**Density of states near the Fermi level and Fermi velocity of crystals that contain titanium**

We calculate the density of states near the Fermi level and Fermi velocity of 15 crystals that contain titanium with PW91, running FLEUR, and collect the results in this table. A prior relaxation with PBEsol provides the crystal structures for these calculations. The mean atomic mass column needs only the formula of each crystal, not a calculation.

| crystal | structure | DOS within 0.2 eV of the Fermi level (states/eV per atom) | mean atomic mass (u) | mean Fermi velocity (×10⁵ m/s) |
|---|---|---|---|---|
| ZrTiCu | I4mm | 0.605 | 67.55 | 3.492 |
| TiPt | Pmma | 0.982 | 121.47 | 3.436 |
| TiRuCN | P3m1 | 0.468 | 43.74 | 2.952 |
| TiVGe2 | Cmmm | 0.690 | 61.02 | 3.162 |
| Ti2CN | P-6m2 | 0.356 | 30.44 | 4.469 |
| TiNbGe2 | Cmmm | 0.526 | 71.51 | 4.121 |
| TiGa | P4/mmm | 0.692 | 58.80 | 4.259 |
| TiMoGe | P3m1 | 0.680 | 72.15 | 2.802 |
| TiMoN2 | P-6m2 | 0.582 | 42.96 | 2.665 |
| TiH2 | fluorite | 0.569 | 16.63 | 1.932 |
| Ti2AlMo | Heusler | 0.706 | 54.67 | 3.149 |
| TiTaGe2 | Cmmm | 0.506 | 93.52 | 4.454 |
| TiAlCoCu | P4mm | 0.696 | 49.33 | 3.011 |
| TiTaRu2 | P4/mmm | 0.780 | 107.74 | 3.129 |
| TiNbSi2 | Pmm2 | 0.583 | 49.24 | 4.591 |

The table's highest Fermi velocity belongs to TiNbSi2 (4.591 ×10⁵ m/s), its lowest to TiH2 (1.932 ×10⁵ m/s). In these data, the mean atomic mass does not follow the Fermi velocity in any clear way.